### Calculated outward shift of the neighbours and maximum shift of a host atom of point defects in crystals that contain phosphorus

This table covers 12 point defects in crystals that contain phosphorus. For each it gives outward shift of the neighbours and maximum shift of a host atom, as calculated with GFN1-xTB using tblite.

```
crystal,crystal structure,defect,mean outward shift of neighbours (Å),max. shift of a host atom (Å)
Al5AsP4,Imm2,"P-on-Al antisite (next to 2 As and 2 P), cell of 30 atoms",0.088,0.41
B3PN2,P3m1,"B vacancy (next to 4 N), cell of 23 atoms",0.179,0.20
Al3InP4,I-42m,"In-on-Al antisite (site 2 of 2), cell of 32 atoms",0.212,0.21
Ga2AsP,P3m1,"Ga vacancy (next to 1 As and 3 P), cell of 35 atoms",-0.013,0.14
AlGaInP3,C2,"Ga vacancy (site 1 of 2), cell of 35 atoms",-0.210,0.73
Al3In2P5,Imm2,"In-on-Al antisite (site 1 of 2), cell of 30 atoms",0.217,0.23
InP,zinc blende,"P-on-In antisite, cell of 32 atoms",-0.329,0.33
AlP,Imm2,"P-on-Al antisite, +0.8% biaxial strain in the (110) plane, cell of 32 atoms",0.059,0.15
B4SbP3,P-43m,"P-on-B antisite, cell of 32 atoms",0.142,0.27
AlInP2,R3m,"In-on-Al antisite, cell of 28 atoms",0.213,0.23
In2AsP,I-42d,"P-on-As antisite, cell of 32 atoms",-0.045,0.05
Al6GaAs6P,Cm,"Al vacancy (site 6 of 6), cell of 27 atoms",-0.147,0.19
```

The outward shift of the neighbours is largest for the In-on-Al antisite in Al3In2P5 (0.217 Å) and smallest for the P-on-In antisite in InP (−0.329 Å). The outward shift of the neighbours does not follow the maximum shift of a host atom in any clear way.